### Band gap on the k-point mesh and maximum atomic spin moment of crystals that contain oxygen

For 18 crystals that contain oxygen, we calculated band gap on the k-point mesh and maximum atomic spin moment with r2SCAN in VASP. The results are in the table. Before the calculations, the structures were relaxed with PBE+U. Zero stands for any gap under 0.1 eV.

| crystal | structure | gap on the k-point mesh (eV) | max. spin moment of an atom (μB) |
|---|---|---|---|
| CsMnBO3 | P2_13 | 2.77 | 4.5 |
| Na2Mn3O4 | C2/c | 0.47 | 4.4 |
| Ba3Fe2O5F2 | I4/mmm | 1.78 | 3.9 |
| La4Mn2NiO10 | I4/mmm | 0.00 | 3.8 |
| Mn3CoP4O16 | Pm | 0.39 | 3.8 |
| Ta2Fe4O9 | P1 | 0.86 | 3.6 |
| Mn3NiCu2O8 | R-3m | 0.00 | 3.3 |
| Cr2Cd2O5 | Ima2 | 0.11 | 2.9 |
| VCoO3F | Cmc2_1 | 0.55 | 2.9 |
| MnAsO4F | Pnma | 0.14 | 2.8 |
| LaMgCrO4 | P4/nmm | 2.23 | 2.8 |
| Na2Ti8CrO19 | C2/m | 0.00 | 2.2 |
| CaCrSiO5 | C2/c | 0.00 | 2.2 |
| NaNiGeO4 | P2_12_12_1 | 1.48 | 2.0 |
| Ga2In2Ni2O9 | Pbam | 0.00 | 1.1 |
| K2VW5O18 | Cmmm | 0.00 | 0.7 |
| Ba2Sr2V2O9 | P6_3/m | 2.44 | 0.0 |
| ZnCo2O4 | spinel | 1.58 | 0.0 |

There is no clear trend between band gap on the k-point mesh and maximum atomic spin moment among these crystals.